**Crystals of space group I-42d and their calculated lattice parameter c and elastic constant C12**

For 6 crystals of space group I-42d, the lattice parameter c and elastic constant C12 were obtained from Stillinger-Weber calculations carried out in LAMMPS 22 Jul 2025, and the results are compiled below.

<table>
<tr><th>crystal</th><th>c (Å)</th><th>C12 (GPa)</th></tr>
<tr><td>CdZnS2</td><td>11.37</td><td>55</td></tr>
<tr><td>Zn2TeSe</td><td>11.73</td><td>57</td></tr>
<tr><td>ZnCdSe2</td><td>11.75</td><td>40</td></tr>
<tr><td>Cd2SeS</td><td>11.87</td><td>37</td></tr>
<tr><td>Cd2TeS</td><td>12.17</td><td>37</td></tr>
<tr><td>ZnCdTe2</td><td>12.59</td><td>35</td></tr>
</table>

As a general tendency, crystals whose lattice parameter c is larger have a lower elastic constant C12. This tendency is not followed by Zn2TeSe and CdZnS2. Although the lattice parameter c of Zn2TeSe is larger (11.73 Å against 11.37 Å), its elastic constant C12 of 57 GPa is higher than the 55 GPa of CdZnS2. Although the lattice parameters c of Zn2TeSe and ZnCdSe2 are almost equal, at 11.73 Å and 11.75 Å, their elastic constants C12 differ markedly, at 57 GPa and 40 GPa. The elastic constants C12 range from 35 GPa for ZnCdTe2 to 57 GPa for Zn2TeSe.